# Computed distance to the site's neighbours and change in volume per atom of point defects in crystals that contain platinum

The following values are calculated, not measured: distance to the site's neighbours and change in volume per atom for 16 point defects in crystals that contain platinum, obtained with EAM in LAMMPS.

```
crystal       crystal structure                                              defect  mean distance to neighbours (Å)  change in volume (%)
Fe3Ni4Pd3Pt2               P2/m                                              25% Cu                           2.6129                  0.41
Pt                          fcc                          Pd-doped, cell of 27 atoms                           2.7757                 -0.15
FeNiPt                     P3m1                                              25% Cu                           2.5630                 -3.04
Fe5Ni4Pt                   Pmmm                                              25% Co                           2.5318                  0.27
Fe3Pt                Cu3Au type                          Pb-doped, cell of 32 atoms                           2.7338                  4.65
Ti2PdPt9                 P4/mmm                          Ag-doped, cell of 24 atoms                           2.8067                  0.20
Ni7Pt                     Fm-3m                                            14.3% Au                           2.5604                  6.98
AuPt                    WC type                          Cu-doped, cell of 36 atoms                           2.7870                 -1.05
FeCo2Pt                    C2/m                                            8.33% Ni                           2.5573                 -0.18
PdPt                     P4/mmm   12.5% Pb, −0.5% biaxial strain in the (001) plane                           2.8780                  4.64
CuPt7                     Fm-3m                          Co-doped, cell of 32 atoms                           2.7306                  0.03
MgPd2Pt5                 I4/mmm                          Ag-doped, cell of 32 atoms                           2.7695                  0.16
Co2Cu4Pt                    R3m  6.25% Ag, −3.6% biaxial strain in the (0001) plane                           2.5632                  1.27
FePt3                    P4/mmm                          Ag-doped, cell of 32 atoms                           2.7199                  0.15
CoCuPt2                    Pmmm                                              25% Pd                           2.6362                  0.35
Fe2Ni3Pt3                  Pmm2                                            16.7% Pd                           2.6156                  0.58
```

FeNiPt with 25% Cu shows the smallest change in volume per atom (-3.04 %), and Ni7Pt with 14.3% Au the largest (6.98 %). Comparing the change in volume per atom with the distance to the site's neighbours across the table, no consistent relation emerges.